Computed elastic constant C13 and longitudinal speed of sound of crystals that contain nitrogen

The table lists elastic constant C13 and longitudinal speed of sound for 14 crystals that contain nitrogen, calculated at the LDA level with CP2K.

| crystal | C13 (GPa) | longitudinal speed of sound (km/s) |
|---|---|---|
| BN (wurtzite) | 57 | 16.17 |
| AlBN2 (P3m1) | 107 | 11.71 |
| Sc2AlN3 (P-3m1) | 102 | 10.13 |
| GaAlN2 (R-3m) | 77 | 9.24 |
| GaAlN2 (P3m1) | 99 | 8.62 |
| AlBAsN (P3m1) | 50 | 8.29 |
| YSc2GaN4 (I4/mmm) | 143 | 8.25 |
| ZrMoN2 (P-6m2) | 243 | 7.81 |
| MgGeN2 (P3m1) | 65 | 7.49 |
| ScInN2 (R-3m) | 112 | 7.37 |
| InAlN2 (P3m1) | 99 | 7.01 |
| Al2InP2N (I-4m2) | 78 | 6.48 |
| AlInSbN (R3m) | 51 | 4.42 |
| InSbAsN (P3m1) | 41 | 4.15 |

The elastic constant C13 of ZrMoN2, 243 GPa, is the highest elastic constant C13 listed, while that of InSbAsN, 41 GPa, is the lowest elastic constant C13. In this set, elastic constants C13 and longitudinal speeds of sound vary without any clear connection.